### Crystals that contain scandium: computed volume per atom and band gap

We calculate the volume per atom and band gap of 12 crystals that contain scandium with r2SCAN, using VASP 6.6.1, and collect the results in the table below.

| crystal | volume per atom (Å³) | band gap (eV) |
|---|---|---|
| Sc2Al2In3N7 (R3m) | 11.077 | 2.15 |
| ScNbRu2Si2 (Pmn2_1) | 15.292 | 0.00 |
| NaScHf2O6 (Amm2) | 13.474 | 3.80 |
| YSc3AlN5 (Imm2) | 11.536 | 0.66 |
| La3Sc (Imm2) | 34.454 | 0.00 |
| Sc3Si2N3O4 (I-4m2) | 9.470 | 1.80 |
| LiSc2Ga2 (P4/mbm) | 19.243 | 0.00 |
| Sc3Co2Ge3 (Cmcm) | 16.319 | 0.00 |
| LuScSi2O7 (C2/c) | 12.102 | 4.99 |
| Ca3Sc2HfO9 (P-3m1) | 13.600 | 0.00 |
| La2Sc8AlInN12 (C2/m) | 12.573 | 0.99 |
| ScAl2GaN4 (P3m1) | 11.644 | 3.29 |

The volume per atom spans from 9.470 Å³ for Sc3Si2N3O4 to 34.454 Å³ for La3Sc. The band gap and the volume per atom tend to run in opposite directions: where the band gap is larger, the volume per atom is usually smaller. NaScHf2O6 departs from this tendency. Its band gap is larger than that of YSc3AlN5 (3.80 eV against 0.66 eV), but its volume per atom is larger (13.474 Å³ against 11.536 Å³). Grouping the 5 crystals that contain nitrogen gives a mean volume per atom of 11.260 Å³. Outside this group the mean is 17.783 Å³.